This page collects the calculated minimum direct gaps of 17 crystals that contain selenium, obtained with PBE+D3 in SIESTA. Mean atomic mass is fixed by the formula and is not a result of the calculations.

```json
[
  {"crystal": "In4TeSe2S", "structure": "P3m1", "minimum direct gap (eV)": 0.15, "mean atomic mass (u)": 97},
  {"crystal": "BiSb3Te3Se3", "structure": "R3m", "minimum direct gap (eV)": 0.20, "mean atomic mass (u)": 119},
  {"crystal": "InSe", "structure": "P6_3/mmc", "minimum direct gap (eV)": 0.21, "mean atomic mass (u)": 97},
  {"crystal": "Sb4SeS5", "structure": "Cm", "minimum direct gap (eV)": 0.24, "mean atomic mass (u)": 73},
  {"crystal": "Ga8Te3Se3S2", "structure": "Pm", "minimum direct gap (eV)": 0.50, "mean atomic mass (u)": 78},
  {"crystal": "Zn2TeSe", "structure": "P3m1", "minimum direct gap (eV)": 0.56, "mean atomic mass (u)": 84},
  {"crystal": "GaSe", "structure": "P-6m2", "minimum direct gap (eV)": 0.68, "mean atomic mass (u)": 74},
  {"crystal": "K2Ag2TeSe", "structure": "P4mm", "minimum direct gap (eV)": 0.72, "mean atomic mass (u)": 83},
  {"crystal": "ZnCdSeS", "structure": "P3m1", "minimum direct gap (eV)": 0.81, "mean atomic mass (u)": 72},
  {"crystal": "SnSeS", "structure": "P3m1", "minimum direct gap (eV)": 0.83, "mean atomic mass (u)": 77},
  {"crystal": "ZnSe", "structure": "P6_222", "minimum direct gap (eV)": 0.95, "mean atomic mass (u)": 72},
  {"crystal": "ZnCdSe2", "structure": "P-4m2", "minimum direct gap (eV)": 0.98, "mean atomic mass (u)": 84},
  {"crystal": "Mg5ZnSe6", "structure": "P4/mmm", "minimum direct gap (eV)": 1.09, "mean atomic mass (u)": 55},
  {"crystal": "Zn3Te2Se", "structure": "Cmc2_1", "minimum direct gap (eV)": 1.12, "mean atomic mass (u)": 88},
  {"crystal": "InSe", "structure": "C2/m", "minimum direct gap (eV)": 1.12, "mean atomic mass (u)": 97},
  {"crystal": "MgZnCd2Se4", "structure": "P222_1", "minimum direct gap (eV)": 1.31, "mean atomic mass (u)": 79},
  {"crystal": "Zn3PbTe2Se2", "structure": "Cm", "minimum direct gap (eV)": 1.36, "mean atomic mass (u)": 102}
]
```

Zn3PbTe2Se2 has the largest minimum direct gap in the table, 1.36 eV, and In4TeSe2S the smallest minimum direct gap, 0.15 eV. The minimum direct gap says little about the mean atomic mass in this set of crystals. The 8 crystals that contain zinc have a mean minimum direct gap of 1.02 eV, the others one of 0.52 eV.